For 12 crystals of three elements we now have formation energy, density of states near the Fermi level, mean nearest-neighbour distance and density, calculated at the PBEsol level in Quantum ESPRESSO 7.5. They are all in the table.

| crystal | formation energy (eV/atom) | DOS within 0.2 eV of the Fermi level (states/eV per atom) | mean nearest-neighbour distance (Å) | density (g/cm³) |
|---|---|---|---|---|
| CrInF4 (P-43m) | -1.94 | 1.0 | 1.94 | 3.3 |
| CrP2O6 (P-31m) | -1.92 | 0.3 | 1.76 | 4.3 |
| VGaS2 (R-3m) | -0.73 | 0.4 | 2.40 | 4.5 |
| NiAgO2 (P6_3/mmc) | -0.63 | 0.6 | 1.97 | 7.4 |
| VWN (P4/nmm) | -0.48 | 0.4 | 2.09 | 12.7 |
| ZnSnS2 (P4/mmm) | -0.40 | 0.2 | 2.69 | 5.2 |
| Al5CuRu4 (P-6m2) | -0.38 | 0.5 | 2.54 | 7.3 |
| Cr3ReSi4 (R3) | -0.37 | 1.0 | 2.31 | 7.7 |
| BaMnAu2 (P4/mmm) | -0.16 | 0.7 | 2.92 | 11.2 |
| TiTaW2 (P4mm) | -0.02 | 1.1 | 2.73 | 15.4 |
| CoNiRu2 (P3m1) | 0.12 | 1.2 | 2.49 | 11.0 |
| Ag2RhIr (P3m1) | 0.16 | 0.9 | 2.68 | 14.0 |

The mean nearest-neighbour distance runs from 1.76 Å for CrP2O6 up to 2.92 Å for BaMnAu2. In most cases the crystal with the higher formation energy also has the larger mean nearest-neighbour distance. CoNiRu2 and ZnSnS2 don't fit this. The formation energy of CoNiRu2 is higher (0.12 eV/atom vs. -0.40 eV/atom), but its mean nearest-neighbour distance of 2.49 Å is smaller than the 2.69 Å of ZnSnS2.